# Calculated elastic constant C12, Poisson's ratio, elastic constant C33 and Debye temperature of crystals of space group P4mm

We calculated the elastic constant C12, Poisson's ratio, elastic constant C33 and Debye temperature of 12 crystals of space group P4mm with MACE-MPA-0, using MACE, and collected the results in the table below.

```
crystal	C12 (GPa)	Poisson's ratio	C33 (GPa)	elastic Debye temperature (K)
TiMoCN	268.0	0.297	494	684.17
TiNbCN	260.6	0.274	483	729.16
TaAlCoRu	175.5	0.311	334	410.62
Al7NiPt2Ru4	143.0	0.295	315	446.91
TaAlCoRh	140.0	0.328	318	385.07
Al3NiIrRu	137.2	0.269	334	482.61
TiFe2Pd	135.1	0.348	196	350.16
Al3NiRhRu	126.2	0.263	316	531.36
FeNi2Pt	107.2	0.309	274	394.82
SrNbRu2Si2	80.2	0.331	85	293.54
Mg2ZnCdO4	79.5	0.325	104	443.67
SrZrPd4Si4	73.7	0.373	153	281.61
```

By Poisson's ratio, SrZrPd4Si4 comes out on top with 0.373 and Al3NiRhRu at the bottom with 0.263. As a rule, a higher Debye temperature comes with a lower Poisson's ratio here, with some exceptions.

The tendency does not hold for TiMoCN and Al3NiIrRu. With 684.17 K, TiMoCN has a higher Debye temperature than Al3NiIrRu (482.61 K), while its Poisson's ratio, 0.297, is higher than that of Al3NiIrRu (0.269). TiNbCN and Al3NiRhRu break the pattern too. With 729.16 K, TiNbCN has the higher Debye temperature of the two, while Al3NiRhRu has 531.36 K. Even so, TiNbCN has the higher Poisson's ratio: 0.274, compared with 0.263 for Al3NiRhRu. The mean Poisson's ratio is 0.284 among the 4 crystals that contain nickel and 0.323 among the others.